### Crystals that contain magnesium: calculated effective electron mass, volume per atom and formation energy

This screening covered 12 crystals that contain magnesium. Their effective electron mass, volume per atom and formation energy were computed with r2SCAN in the unnamed code and are collected in the table.

| crystal | structure | electron mass (mₑ) | volume per atom (Å³) | formation energy (eV/atom) |
|---|---|---|---|---|
| MgZnCd2S4 | Pmmm | 0.23 | 18.801 | -0.923 |
| Mg2Cd2HgSe5 | C2 | 0.15 | 27.897 | -0.938 |
| MgZn4SeS4 | R3m | 0.19 | 20.789 | -1.087 |
| Mg4Zn2Te3S3 | Cm | 0.25 | 26.510 | -1.089 |
| MgZnBi4O12 | Pm | 0.34 | 13.242 | -1.092 |
| Mg2Cd2TeS3 | Cm | 0.21 | 26.295 | -1.103 |
| Mg5Te4S | I-4m2 | 0.27 | 31.201 | -1.153 |
| MgGeO2 | P2_1/m | 0.82 | 13.562 | -1.881 |
| MgInPO5 | P2_1/c | 0.47 | 12.746 | -2.409 |
| Mg2TaAlO6 | Fm-3m | 0.35 | 10.834 | -2.704 |
| Mg2ZrHfO6 | P4/mmm | 0.30 | 13.465 | -2.754 |
| La2MgHfO6 | R-3 | 2.56 | 13.070 | -3.617 |

Crystals with a larger effective electron mass tend to have a lower formation energy, though not without exceptions. MgGeO2 goes against the trend when set beside Mg2ZrHfO6. Its effective electron mass is larger, 0.82 mₑ against 0.30 mₑ, while its formation energy is higher, -1.881 eV/atom against -2.754 eV/atom.

MgZnCd2S4 and MgZn4SeS4 also go against the tendency: MgZnCd2S4 has the larger effective electron mass (0.23 mₑ against 0.19 mₑ), yet its formation energy is higher than that of MgZn4SeS4 (-0.923 eV/atom against -1.087 eV/atom). The 6 crystals that contain oxygen have a mean formation energy of -2.409 eV/atom, compared with -1.049 eV/atom for the rest. Of all the crystals in the table, MgZnCd2S4 has the highest formation energy (-0.923 eV/atom) and La2MgHfO6 has the lowest formation energy (-3.617 eV/atom).